# Table of calculated density and volume per atom for crystals that contain palladium

The table lists the calculated density and volume per atom of 13 crystals that contain palladium. All values were obtained with r2SCAN+D3(BJ)-ATM in the unnamed plane-wave code.

| crystal | density (g/cm³) | volume per atom (Å³) |
|---|---|---|
| ZrPd7As2 (I4/mmm) | 10.018 | 16.34 |
| Nb2PdSe2S4 (C2/m) | 5.229 | 20.41 |
| BaPdS2O (Cmcm) | 5.374 | 20.02 |
| Cu3Au4PdSn4 (C2/m) | 11.936 | 18.08 |
| V2Pd3S8 (P-3m1) | 3.857 | 22.44 |
| Pd4Mo (R-3m) | 11.667 | 14.85 |
| CuPd3Sn4 (P-3m1) | 9.140 | 19.48 |
| PdPt (P4/mmm) | 16.736 | 14.96 |
| CaPdS2O (Cmcm) | 4.367 | 17.23 |
| PdGe (Pnma) | 9.312 | 15.96 |
| K2PdC2 (P-3m1) | 2.963 | 23.38 |
| AlPd7 (Fm-3m) | 10.989 | 14.58 |
| CsNaPdI2Br4 (I-4m2) | 4.551 | 33.89 |

Of the crystals listed, CsNaPdI2Br4 has the largest volume per atom (33.89 Å³) and AlPd7 the smallest volume per atom (14.58 Å³). In general, a larger volume per atom is accompanied by a lower density. An exception to this trend is BaPdS2O: its volume per atom is larger than that of CaPdS2O (20.02 Å³ vs 17.23 Å³), yet its density is higher (5.374 g/cm³ vs 4.367 g/cm³). BaPdS2O is denser than CaPdS2O even though more volume is occupied per atom in BaPdS2O. This follows from the mean atomic mass, which is 64.77 u for BaPdS2O and 45.32 u for CaPdS2O.